All values in the table are calculated results: the surface energy and ionisation energy of 9 films with (11-20) faces that contain phosphorus, obtained with LDA in GPAW.

| crystal | crystal structure | film | surface energy (J/m²) | ionisation energy (eV) |
|---|---|---|---|---|
| BP(11-20) | wurtzite | 4.7 Å | 2.12 | 5.881 |
| AlP(11-20) | wurtzite | 9.6 Å | 1.00 | 5.949 |
| GaP(11-20) | wurtzite | 5.7 Å | 0.94 | 5.859 |
| Al2AsP(11-20) | P3m1 | 7.8 Å | 0.88 | 5.860 |
| BaCuP(11-20) | P6_3/mmc | 8.2 Å | 0.86 | 3.092 |
| B2PN(11-20) | R3m | 8.6 Å | 0.77 | 4.971 |
| AlInAsP(11-20) | R3m | 10.1 Å | 0.74 | 5.385 |
| Ga2AsP(11-20) | R3m | 3.9 Å | 0.71 | 5.594 |
| AlInSbP(11-20) | R3m | 4.2 Å | 0.48 | 5.542 |

The highest ionisation energy we found belongs to AlP(11-20), at 5.949 eV. The lowest belongs to BaCuP(11-20), at 3.092 eV. Most of the time, the crystals whose surface energy is higher are also the ones whose ionisation energy is higher. One case that goes against this is BaCuP(11-20) compared with Ga2AsP(11-20). With a surface energy of 0.86 J/m² against 0.71 J/m², BaCuP(11-20) has the higher surface energy, but its ionisation energy of 3.092 eV is lower than the 5.594 eV of Ga2AsP(11-20).